Elastic constant C12 and mean nearest-neighbour distance of crystals that contain niobium

For 21 crystals that contain niobium, the elastic constant C12 and mean nearest-neighbour distance were calculated with CHGNet 0.3.0 using the chgnet package, and the results are collected in the table.

| crystal | C12 (GPa) | mean nearest-neighbour distance (Å) |
|---|---|---|
| NbSi2 (P6_222) | 171.2 | 2.59 |
| NbRh3 (Cu3Au type) | 216.8 | 2.76 |
| BaNbO3 (cubic perovskite) | 93.2 | 2.25 |
| Li2NbVO6 (R-3) | 75.7 | 1.94 |
| Ba2NbFeO6 (P4/mmm) | 90.4 | 2.18 |
| NbIr3 (Cu3Au type) | 242.3 | 2.78 |
| Li2NbVO6 (R3) | 40.7 | 1.88 |
| NbN (rock salt) | 207.3 | 2.23 |
| NbB2 (P6/mmm) | 275.2 | 2.02 |
| NbP (I4_1md) | 134.9 | 2.55 |
| NbN (WC type) | 321.6 | 2.25 |
| NbAs (I4_1md) | 176.9 | 2.64 |
| Li2NbBiO6 (R-3) | −14.9 | 1.99 |
| NbGe2 (P6_222) | 132.5 | 2.70 |
| Li2TaNbO6 (R-3) | 54.8 | 2.01 |
| SrNbO3 (cubic perovskite) | 100.4 | 2.21 |
| Li2NbSbO6 (R-3) | 73.7 | 2.00 |
| Sr2NbSnO6 (P4/mmm) | 92.7 | 2.22 |
| LiNbO3 (R3c) | 63.1 | 1.94 |
| Sr3HfNb2O9 (P4/mmm) | 89.3 | 2.21 |
| Hf2TiNbO8 (P-42m) | 178.1 | 1.98 |

Across the table, the elastic constant C12 was generally higher for crystals whose mean nearest-neighbour distance was larger. NbGe2 did not follow this tendency. Its mean nearest-neighbour distance was larger than that of NbB2 (2.70 Å against 2.02 Å), yet its elastic constant C12 was lower, at 132.5 GPa against 275.2 GPa. NbN (WC type) and Sr2NbSnO6 had nearly the same mean nearest-neighbour distance (2.25 Å and 2.22 Å) but a clearly different elastic constant C12: 321.6 GPa against 92.7 GPa.